For 15 arsenic vacancies in crystals that contain arsenic, the defect formation energy, maximum shift of a host atom and outward shift of the neighbours were calculated with MACE-MPA-0, using MACE, and are collected in the following table.

\begin{tabular}{lrrrrr}
\hline
crystal & crystal structure & defect & defect formation energy (eV) & max. shift of a host atom (Å) & mean outward shift of neighbours (Å) \\
\hline
Ga4BSb2As3 & R3m & As vacancy (site 1 of 3), cell of 39 atoms & 1.698 & 2.609 & -0.7 \\
AlGaSbAs & R3m & As vacancy, cell of 27 atoms & 2.405 & 1.898 & -0.6 \\
AlIn2As3 & I-4m2 & As vacancy (next to 4 In), cell of 29 atoms & 1.831 & 0.519 & -0.5 \\
Al2In3As5 & Cm & As vacancy (site 1 of 5), cell of 29 atoms & 2.128 & 0.637 & -0.5 \\
GaInAs2 & P3m1 & As vacancy (next to 1 Ga and 3 In), cell of 35 atoms & 1.688 & 0.573 & -0.5 \\
AlAs & Imm2 & As vacancy, −1.6\% biaxial strain in the (110) plane, cell of 31 atoms & 2.107 & 0.464 & -0.4 \\
Al5As3P2 & Imm2 & As vacancy (site 2 of 2), cell of 29 atoms & 3.418 & 0.378 & -0.3 \\
In4As2PN & R3m & As vacancy (site 1 of 2), cell of 31 atoms & 1.396 & 0.493 & -0.3 \\
GaIn2As3 & Cm & As vacancy (site 1 of 6), cell of 35 atoms & 2.148 & 0.578 & -0.3 \\
Al5GaAs6 & P3m1 & As vacancy (site 1 of 6), cell of 35 atoms & 3.540 & 0.342 & -0.3 \\
Ca2AuAs & Immm & As vacancy, −3\% biaxial strain in the (110) plane, cell of 31 atoms & 2.194 & 0.145 & 0.0 \\
TiWAs2 & Imm2 & As vacancy (next to 2 Ti and 4 W), +1\% biaxial strain in the (010) plane, cell of 35 atoms & 2.975 & 0.041 & 0.0 \\
Pd3Pb2As & R-3m & As vacancy, cell of 23 atoms & 1.488 & 0.158 & 0.0 \\
TaAs2 & C2/m & As vacancy (5-fold site), −0.8\% biaxial strain in the (010) plane, cell of 35 atoms & 2.544 & 0.122 & 0.1 \\
In2SbAs & R-3m & As vacancy, cell of 27 atoms & 0.324 & 0.396 & 0.4 \\
\hline
\end{tabular}

Where the maximum shift of a host atom is larger, the outward shift of the neighbours is mostly smaller. Against this tendency, the As vacancy in In2SbAs has a larger maximum shift of a host atom than the As vacancy in Ca2AuAs (0.396 Å against 0.145 Å) and still a larger outward shift of the neighbours (0.4 Å against 0.0 Å). A mean maximum shift of a host atom of 1.634 Å is found for the 3 crystals that contain antimony, compared with 0.371 Å for the rest. The energies listed are for neutral defects, where atoms are exchanged with the pure elements.